For 7 crystals of space group I4/mmm, the density, volume per atom and formation energy were calculated with PET-MAD-S 1.6, using UPET, and are given below.

\begin{tabular}{lrrr}
\hline
crystal & density (g/cm³) & volume per atom (Å³) & formation energy (eV/atom) \\
\hline
CaSi2 & 2.7 & 20.05 & -0.13 \\
Na2PdH2 & 3.7 & 13.94 & -0.31 \\
Sr2CaMgF8 & 3.9 & 13.89 & -4.06 \\
TaGa3 & 10.5 & 15.45 & -0.21 \\
AgBi2 & 10.7 & 27.09 & 0.16 \\
NbPd3 & 11.2 & 15.30 & -0.44 \\
LiAg3 & 8.3 & 16.63 & -0.11 \\
\hline
\end{tabular}

The formation energy tended to follow the volume per atom. Crystals whose volume per atom was larger generally showed a higher formation energy. One counterexample was CaSi2, whose volume per atom of 20.05 Å³ was larger than that of LiAg3, at 16.63 Å³. Its formation energy, -0.13 eV/atom, was nevertheless lower than the -0.11 eV/atom found for LiAg3. The largest volume per atom in the table, 27.09 Å³, was found for AgBi2. The smallest, 13.89 Å³, was found for Sr2CaMgF8. Na2PdH2 and Sr2CaMgF8 had nearly the same volume per atom, 13.94 Å³ and 13.89 Å³, but clearly different formation energies, -0.31 eV/atom and -4.06 eV/atom.